### Films that contain chlorine: surface energy, ionisation energy and band gap

We take 12 films that contain chlorine and compare their surface energy, ionisation energy and band gap, calculated with PBEsol using GPAW.

| crystal | crystal structure | film | surface energy (J/m²) | ionisation energy (eV) | band gap (eV) |
|---|---|---|---|---|---|
| Rb2CuBr2Cl2(001) | Cmce | 3.6 Å | 0.13 | 5.6 | 0.647 |
| AgCl(001) | rock salt | 13.6 Å | 0.20 | 5.3 | 0.795 |
| Li4PCl(11-20) | R-3m | 8.4 Å | 0.42 | 4.0 | 1.348 |
| Rb2SnCl6(111) | Fm-3m | 11.7 Å | 0.06 | 6.9 | 2.660 |
| RbGeCl3(100) | P2_1/m | 21.9 Å | 0.12 | 5.8 | 3.624 |
| ZnCl2(010) | Pna2_1 | 7.8 Å | 0.34 | 7.4 | 3.646 |
| Na2CdCl4(010) | Pbam | 11.8 Å | 0.23 | 7.0 | 3.838 |
| RbK5Cl6(010) | C2/m | 13.4 Å | 0.28 | 5.8 | 4.399 |
| KNa2Cl3(010) | Immm | 11.8 Å | 0.12 | 6.4 | 4.961 |
| SrCl2(111) | fluorite | 4.0 Å | 0.22 | 7.2 | 5.073 |
| CsMgCl3(10-10) | P6_3/mmc | 12.5 Å | 0.10 | 6.2 | 5.153 |
| BaClF(100) | P4/nmm | 4.3 Å | 0.36 | 7.3 | 5.630 |

Sorting by ionisation energy does not put the surface energy in any recognisable order. The 4 crystals that contain rubidium have a mean surface energy of 0.15 J/m². For the others it is 0.25 J/m².